For 10 crystals that contain germanium, we calculated the elastic constant C11, Poisson's ratio and maximum zone-centre phonon frequency without LO shift with PBEsol, using the unnamed code. The results are collected in the table that follows.

```
crystal	structure	C11 (GPa)	Poisson's ratio	max. phonon at Γ, no LO shift (cm⁻¹)
ScCdGe	P6_3mc	117.13	0.336	228.8
HfZn2Ge	P4/mmm	202.72	0.280	217.7
Ba2SiGeN4	I-4	245.00	0.322	855.5
MoGeO2	R-3m	308.19	0.279	599.0
Cd2SiGeN4	I-4	264.22	0.300	831.7
Ru2SiGe	P4/mmm	485.71	0.323	403.5
Ac2ZnGe	Heusler	73.95	0.313	124.3
Ca3GeAs	Pm-3m	85.95	0.258	316.4
ZnNiGe2	P-3m1	154.41	0.322	269.4
Ti2MoGe2	P4/mbm	278.95	0.275	341.2
```

Of all the crystals in the table, Ba2SiGeN4 has the highest maximum zone-centre phonon frequency without LO shift, at 855.5 cm⁻¹, and Ac2ZnGe has the lowest, at 124.3 cm⁻¹. The maximum zone-centre phonon frequency without LO shift and the elastic constant C11 are broadly linked, in that crystals with a higher maximum zone-centre phonon frequency without LO shift mostly show a higher elastic constant C11.

Compare Ba2SiGeN4 and Ru2SiGe: the maximum zone-centre phonon frequency without LO shift is higher for Ba2SiGeN4 (855.5 cm⁻¹, against 403.5 cm⁻¹), while the elastic constant C11 is lower (245.00 GPa, against 485.71 GPa). If we separate the 3 crystals that contain silicon from the rest, the mean maximum zone-centre phonon frequency without LO shift comes to 696.9 cm⁻¹ for that group and 299.5 cm⁻¹ for the others.